**Results for films with (001) faces: minimum direct gap and electron affinity**

Below you find the minimum direct gap and electron affinity for 7 films with (001) faces. The numbers are calculated values. We used PBE in PySCF. We did not relax the structures with the same method. That step was done with r2SCAN.

```
crystal    crystal structure    film  minimum direct gap (eV)  electron affinity (eV)
LiBr(001)          rock salt  13.8 Å                     5.06                     1.9
SrTe(001)          rock salt  13.4 Å                     2.07                     2.0
BaO2(001)             I4/mmm  10.3 Å                     2.31                     2.1
BaSe(001)          rock salt  13.3 Å                     2.03                     2.2
CsI3(001)               Pnma   5.0 Å                     2.04                     4.0
InAs(001)               Pa-3  11.3 Å                     0.39                     4.3
SnS2(001)              Fd-3m   5.3 Å                     1.26                     4.7
```

SnS2(001) has the largest electron affinity in the table, at 4.7 eV. LiBr(001) has the smallest electron affinity, at 1.9 eV. In most cases a larger minimum direct gap goes with a smaller electron affinity. The tendency does not always hold. For BaO2(001) the minimum direct gap is 2.31 eV, for SrTe(001) it is 2.07 eV. The electron affinity of BaO2(001) is 2.1 eV, which is larger than the 2.0 eV of SrTe(001). A similar minimum direct gap does not mean a similar electron affinity. BaSe(001) and CsI3(001) show this: 2.03 eV and 2.04 eV for the minimum direct gap, but 2.2 eV and 4.0 eV for the electron affinity.